Table of volume per atom and elastic constant C33 for crystals of space group P3m1

This table collects calculated volume per atom and elastic constant C33 for 9 crystals of space group P3m1. All values come from PET-OMat-S calculations carried out in UPET.

```
crystal     volume per atom (Å³)  C33 (GPa)
ZnCdPbSe3                   30.7      63.82
MgPb2Se2S                   25.8      81.98
MgZn2HgS4                   22.5     111.15
In6AsP5                     27.0     114.85
Si5Ge5Sn2                   24.2     132.49
AlGa5As2P4                  22.2     144.75
InCuAgPd                    17.3     163.48
Al3CoAu                     15.5     231.94
ZrHfRuN3                    11.1     313.31
```

A higher elastic constant C33 generally goes with a smaller volume per atom in this table, with some exceptions. One exception is In6AsP5: its elastic constant C33 of 114.85 GPa is higher than the 81.98 GPa of MgPb2Se2S, but its volume per atom, 27.0 Å³, is larger than that of MgPb2Se2S, 25.8 Å³. At one end of the range stands ZnCdPbSe3, with a volume per atom of 30.7 Å³. At the other stands ZrHfRuN3, with 11.1 Å³.